Here we give the mean nearest-neighbour distance and surface energy of 10 films with (010) faces that contain nitrogen. The values come from PET-OMat-S calculations in UPET.

| crystal | crystal structure | film | mean nearest-neighbour distance (Å) | surface energy (J/m²) |
|---|---|---|---|---|
| Y4InN5(010) | Immm | 4.8 Å | 2.2896 | 0.83 |
| ScAlGaN3(010) | Imm2 | 6.6 Å | 2.0849 | 0.92 |
| TaNb2CN2(010) | Imm2 | 4.4 Å | 2.1473 | 1.10 |
| HfTiVN3(010) | Imm2 | 8.7 Å | 2.0851 | 1.12 |
| ZrHfTiN3(010) | Imm2 | 6.7 Å | 2.1807 | 1.13 |
| AlGaInN3(010) | Cm | 9.7 Å | 1.9234 | 1.63 |
| ZrHf3CN(010) | Amm2 | 11.3 Å | 2.2267 | 1.73 |
| Ga3AlN4(010) | Cm | 6.3 Å | 1.8716 | 1.79 |
| Al3Ga2InN6(010) | Cm | 9.6 Å | 1.8903 | 1.89 |
| Ge2SiN4(010) | P2_1/m | 7.6 Å | 1.7491 | 2.16 |

As a rule, the mean nearest-neighbour distance is smaller where the surface energy is higher. The rule does not always hold. Among the departures from this tendency is ZrHf3CN(010). Its surface energy of 1.73 J/m² exceeds the 0.92 J/m² of ScAlGaN3(010), whereas its mean nearest-neighbour distance (2.2267 Å) is larger than the 2.0849 Å found for ScAlGaN3(010). Of all crystals here, Y4InN5(010) has the largest mean nearest-neighbour distance. Its value is 2.2896 Å. The smallest mean nearest-neighbour distance belongs to Ge2SiN4(010), with 1.7491 Å.